This table summarises the volume per atom, band gap and density of 6 crystals of space group Pmmn. Each value comes from an r2SCAN calculation run in the unnamed code.

| crystal | volume per atom (Å³) | band gap (eV) | density (g/cm³) |
|---|---|---|---|
| NiPtGe | 13.9 | 0.0 | 13.0 |
| HfSnO4 | 11.3 | 2.6 | 8.9 |
| SrLaPd4Ge4 | 19.7 | 0.0 | 7.9 |
| ScZrN2 | 11.7 | 0.0 | 5.8 |
| ScGaN2 | 10.4 | 1.9 | 5.7 |
| ZrTiO4 | 10.6 | 2.7 | 5.3 |

On the whole, the volume per atom tends to fall as the band gap rises. For HfSnO4 and ScGaN2 the pattern is reversed: HfSnO4 has the larger band gap (2.6 eV vs 1.9 eV) but the larger volume per atom (11.3 Å³ vs 10.4 Å³).